# A table of formation energy, density of states near the Fermi level and lattice parameter a for crystals of space group P3m1 that contain nitrogen

In this example we consider 11 crystals of space group P3m1 that contain nitrogen. For each of them the formation energy, density of states near the Fermi level and lattice parameter a were calculated at the r2SCAN+rVV10 level using the unnamed plane-wave code, and the results are collected in the following table.

```
crystal    formation energy (eV/atom)  DOS within 0.2 eV of the Fermi level (states/eV per atom)  a (Å)
HfCuN2                        -0.7938                                                        0.9   3.23
Zr2VCN2                       -1.4566                                                        0.4   3.19
Hf2VCN2                       -1.4818                                                        0.4   3.16
Al3GaSbN3                     -1.0523                                                        0.1   3.10
Ti2VCN2                       -1.5145                                                        0.4   2.98
HfNbW2N4                      -0.8231                                                        0.5   2.95
WMoN2                         -0.2243                                                        0.6   2.91
RuMo3CN3                      -0.2009                                                        0.6   2.86
RuW3CN3                       -0.0585                                                        0.6   2.86
V3RuCN3                       -0.7668                                                        0.6   2.78
Cr3RuCN3                      -0.2133                                                        0.7   2.72
```

When we compare formation energy and lattice parameter a, we find that they tend to move in opposite directions: a higher formation energy mostly goes with a smaller lattice parameter a. The tendency does not hold for every pair. Compare HfCuN2 and Ti2VCN2: HfCuN2 has the higher formation energy (-0.7938 eV/atom against -1.5145 eV/atom), while its lattice parameter a is larger (3.23 Å against 2.98 Å). The series Ti2VCN2 2.98 Å, Zr2VCN2 3.19 Å, Hf2VCN2 3.16 Å is instructive. Only one element changes, moving down a group of the periodic table, but the lattice parameter a does not change in one direction throughout. The lattice parameter a ranges from 2.72 Å for Cr3RuCN3 to 3.23 Å for HfCuN2.